## Calculated density of states near the Fermi level, volume per atom and Fermi velocity for crystals that contain silicon

This entry collects density of states near the Fermi level, volume per atom and Fermi velocity of 8 crystals that contain silicon. We calculated everything with PBEsol, using CP2K.

| crystal | structure | DOS within 0.2 eV of the Fermi level (states/eV per atom) | volume per atom (Å³) | mean Fermi velocity (×10⁵ m/s) |
|---|---|---|---|---|
| TaPtSi | half-Heusler | 1.173 | 17.618 | 2.7 |
| VMoSi | half-Heusler | 1.134 | 16.102 | 3.3 |
| NiSi2 | I4/mmm | 0.547 | 12.586 | 6.2 |
| TiIrSi2 | P4/mmm | 0.521 | 13.575 | 4.3 |
| HfTiSi2 | Pmmm | 0.484 | 15.759 | 4.6 |
| SiGeSn2 | C222 | 0.435 | 22.962 | 10.9 |
| TiSi | I-4m2 | 0.394 | 15.622 | 4.0 |
| ZrHfSi2 | P4/mmm | 0.230 | 18.937 | 3.9 |

The volume per atom runs from 12.586 Å³ for NiSi2 up to 22.962 Å³ for SiGeSn2. There is no obvious pattern linking volume per atom to density of states near the Fermi level among these crystals.